Calculated densities of states near the Fermi level of crystals that contain niobium

Calculations with vdW-DF-C09, carried out in SIESTA 5.4.2, gave the densities of states near the Fermi level of 11 crystals that contain niobium shown in the table. The geometries used here were taken from earlier relaxations with PBEsol. The mean atomic mass was not calculated but followed directly from the formula of each crystal.

| crystal | structure | mean atomic mass (u) | DOS within 0.2 eV of the Fermi level (states/eV per atom) |
|---|---|---|---|
| Sr2ZrNbO6 | Pmm2 | 45.54 | 0.21 |
| NbCr2MoN4 | P3m1 | 43.61 | 0.48 |
| NbAlCO | P3m1 | 36.97 | 0.20 |
| Ba2NbFeO6 | P4/mmm | 51.94 | 0.26 |
| NbAlCN | P3m1 | 36.48 | 0.63 |
| NbWSi3C5 | P3m1 | 42.11 | 0.32 |
| Nb2N | P-31m | 66.61 | 0.38 |
| NbB | Cmcm | 51.86 | 0.24 |
| BaNb2PbO6 | P4/mmm | 62.63 | 0.29 |
| NbS2 | rutile | 52.34 | 0.50 |
| NaLiNb2S6 | R32 | 40.81 | 0.13 |

Among these crystals, the density of states near the Fermi level reached its maximum of 0.63 states/eV per atom for NbAlCN and its minimum of 0.13 states/eV per atom for NaLiNb2S6. Within this table, the mean atomic mass could not be predicted from the density of states near the Fermi level. The mean density of states near the Fermi level was 0.50 states/eV per atom among the 3 crystals that contain nitrogen and 0.27 states/eV per atom among those that did not.